The table below lists defect formation energy, maximum atomic spin moment and maximum gap near the Fermi level for 12 point defects in crystals that contain fluorine, calculated with PBE in VASP 6.6.1.

```
crystal   crystal structure                                                              defect  defect formation energy (eV)  max. spin moment of an atom (μB)  max. gap near the Fermi level (eV)
RhF3                   R-3c                                        Rh vacancy, cell of 31 atoms                          3.40                             0.587                               0.236
AlF3              ReO3 type                                        Al vacancy, cell of 31 atoms                         17.55                             0.380                               7.146
KNaBr2F8               I422                                   Br interstitial, cell of 25 atoms                          1.39                             0.338                               1.791
LiBiF6                  R-3                                   Li interstitial, cell of 33 atoms                         -4.29                             0.209                               5.379
CdSnF6                  R-3                                        Cd vacancy, cell of 31 atoms                          9.25                             0.193                               3.918
NaSb3F10               P6_3                                   Cu interstitial, cell of 29 atoms                          2.67                             0.166                               1.172
CdF2               fluorite                                        Cd vacancy, cell of 23 atoms                          7.97                             0.139                               3.341
KAuF4                I4/mcm                                         K vacancy, cell of 23 atoms                          6.32                             0.109                               2.325
K2TiF6                P-3m1                                         K vacancy, cell of 26 atoms                          6.82                             0.084                               4.769
AgHF2                  R-3m                                        Ag vacancy, cell of 51 atoms                          0.61                             0.079                               1.939
BaSrF4               Pmn2_1                 F vacancy (next to 3 Ba and 1 Sr), cell of 23 atoms                          6.40                             0.067                               5.102
CaF2                 I4/mmm  F vacancy, +1% biaxial strain in the (001) plane, cell of 23 atoms                          0.67                             0.042                               5.224
```

No clear link between maximum atomic spin moment and maximum gap near the Fermi level appears in these data. Of all entries, the Al vacancy in AlF3 shows the largest maximum gap near the Fermi level and the Rh vacancy in RhF3 the smallest: 7.146 eV against 0.236 eV.